Each row is one of 15 films that contain caesium. The columns hold the ionisation energy and minimum direct gap. We calculated them in GPAW with HSE06@PBE. The geometry of each crystal was relaxed earlier, using PBE.

```
crystal,crystal structure,film,ionisation energy (eV),minimum direct gap (eV)
Cs2O(11-20),–,"8 Å, Cs at the surface",3.13,1.9
Cs2PdC2(11-20),P-3m1,8.6 Å,3.34,2.3
Cs3RbAg2Au6Se6(010),–,"11 Å, Ag at the surface",5.18,1.9
CsTlICl(110),P4mm,7.0 Å,5.53,4.0
Cs2KI3(001),–,"11 Å, Cs at the surface",5.66,4.7
CsTlI2(10-10),P-3m1,4.5 Å,5.93,3.5
CsGaS2(001),C2/c,8.3 Å,6.00,3.6
CsCSN(100),–,"8 Å, S at the surface",6.16,5.0
Cs2SnI4Br2(101),I4/mmm,20.5 Å,6.32,1.3
Cs4RbF5(010),C2/m,6.4 Å,6.63,5.8
CsRbF2(11-20),R-3m,6.3 Å,6.70,5.8
CsLiBr2(100),P4/nmm,7.8 Å,6.72,5.2
CsNaCl2(11-20),R-3m,4.4 Å,6.93,5.7
CsClO4(001),F-43m,16.2 Å,8.37,7.1
CsBiF6(11-20),R-3,8.2 Å,11.50,5.2
```

The ionisation energy spans a range from 3.13 eV for Cs2O(11-20) to 11.50 eV for CsBiF6(11-20). Crystals with a higher ionisation energy tend to have a larger minimum direct gap as well. Cs2SnI4Br2(101) and CsTlICl(110) break the pattern. Cs2SnI4Br2(101) has the higher ionisation energy, at 6.32 eV against 5.53 eV. Its minimum direct gap, 1.3 eV, is smaller than the 4.0 eV of CsTlICl(110). The 3 crystals that contain fluorine have a mean ionisation energy of 8.28 eV. For the others the mean is 5.77 eV.